### Results for crystals that contain arsenic: minimum direct gaps

Below are the minimum direct gaps of 10 crystals that contain arsenic. They were calculated, not measured. The method was PBE, and the program was GPAW 26.7.0. The crystal structures had been relaxed with r2SCAN before these calculations. Unlike the other columns, the mean atomic mass is fixed by the formula.

| crystal | structure | mean atomic mass (u) | minimum direct gap (eV) |
|---|---|---|---|
| Al2AsP | Cm | 39.96 | 1.83 |
| Al2InAsP2 | Cm | 50.94 | 1.72 |
| Al4GaAs5 | Cm | 55.23 | 1.66 |
| Bi3AsSe3 | R3m | 134.11 | 1.43 |
| SiGeAs2O | P2_1 | 53.31 | 1.25 |
| LiAsSe2 | Cc | 59.95 | 0.85 |
| B3Sb2As | I-4m2 | 58.48 | 0.78 |
| Au3AsS3 | R3m | 108.86 | 0.77 |
| BaZnAsF | P4/nmm | 74.16 | 0.27 |
| AlGaInAs3 | P3m1 | 72.72 | 0.24 |

The minimum direct gap ranges from 0.24 eV for AlGaInAs3 to 1.83 eV for Al2AsP. The minimum direct gap and the mean atomic mass tend to move in opposite directions. This holds for most entries.

Bi3AsSe3 and B3Sb2As go against this tendency. Bi3AsSe3 has the larger minimum direct gap, 1.43 eV against 0.78 eV. Yet its mean atomic mass is higher, 134.11 u against 58.48 u. B3Sb2As and Au3AsS3 are close in minimum direct gap, with 0.78 eV and 0.77 eV. They are far apart in mean atomic mass, with 58.48 u and 108.86 u.